Here we look at 14 point defects in crystals that contain oxygen. For each one, the substitution energy and maximum gap near the Fermi level were computed with PBE, using VASP, and the results are collected in the table.

```
crystal     crystal structure                      defect  substitution energy (eV)  max. gap near the Fermi level (eV)
CdSiO3                    R32  Zn-doped, cell of 40 atoms                     -1.17                                 1.7
BaO2                   I4/mmm  Sr-doped, cell of 24 atoms                      0.20                                 2.4
Zn2Al3InO8                 Cm  Li-doped, cell of 28 atoms                      0.51                                 2.5
HfGeO4                   Cmmm  Ga-doped, cell of 24 atoms                      0.95                                 1.9
ZnSb2O4              P4_2/mbc  Cu-doped, cell of 28 atoms                      1.94                                 1.0
BaZrO3                 I4/mcm  Sc-doped, cell of 30 atoms                      2.43                                 3.2
VAl3O6                     R3  Cd-doped, cell of 40 atoms                      2.86                                 1.8
SrTiO3       cubic perovskite   K-doped, cell of 35 atoms                      4.26                                 1.9
TiSi2O6                    C2   N-doped, cell of 36 atoms                      5.30                                 2.7
AlGa3O6                    R3  Ge-doped, cell of 40 atoms                      5.39                                 2.5
MgZnO2                   P3m1  Sb-doped, cell of 32 atoms                      5.45                                 1.0
YScSi2O7                   C2  Ga-doped, cell of 33 atoms                      5.52                                 4.6
BaTiO3                   Amm2  Fe-doped, cell of 30 atoms                      6.34                                 0.8
Be2Al3GaO8                 Pm  Cd-doped, cell of 42 atoms                      7.42                                 3.3
```

For substitution energy and maximum gap near the Fermi level, this table shows no clear relation. For maximum gap near the Fermi level, the table runs from 0.8 eV for Fe-doped BaTiO3 up to 4.6 eV for Ga-doped YScSi2O7.